Table of densities of states near the Fermi level for crystals that contain nitrogen

For 16 crystals that contain nitrogen, the table gives the densities of states near the Fermi level as calculated with revTPSS. The calculations were run in VASP 6.6.1. The calculations start from structures that were relaxed earlier with PBE. The mean atomic mass in the table is not a result of the calculations. It follows directly from the chemical formula.

```
crystal  structure  mean atomic mass (u)  DOS within 0.2 eV of the Fermi level (states/eV per atom)
TiCrN2      P4/mmm                  32.0                                                      0.310
VMoN2        P-6m2                  43.7                                                      0.607
HfTi4N5       Immm                  44.0                                                      0.407
Ga2PN         P3m1                  46.1                                                      0.084
Nb4N5         I4/m                  49.1                                                      0.218
Ni4N         P-43m                  49.8                                                      0.921
CoNi3N         R3m                  49.8                                                      1.172
NbN       wurtzite                  53.5                                                      0.287
ScTaN2    P6_3/mmc                  63.5                                                      0.015
Ga4As3N       Cmmm                  64.7                                                      0.443
TiWN2       P4/mmm                  64.9                                                      0.520
ZrHfN2      P4/mmm                  74.4                                                      0.316
Hf2TiN3      P-3m1                  74.5                                                      0.343
GaInSbN        R3m                  80.1                                                      0.214
TiWN          P3m1                  81.9                                                      0.411
Hf3NbN4       R-3m                  85.6                                                      0.339
```

Of the crystals in the table, CoNi3N has the highest density of states near the Fermi level, at 1.172 states/eV per atom, and ScTaN2 has the lowest, at 0.015 states/eV per atom. For these crystals, the mean atomic mass does not follow the density of states near the Fermi level in any clear way. A similar density of states near the Fermi level does not mean a similar mean atomic mass here. The density of states near the Fermi level is 0.310 states/eV per atom for TiCrN2 and 0.316 states/eV per atom for ZrHfN2, while the mean atomic mass is 32.0 u and 74.4 u.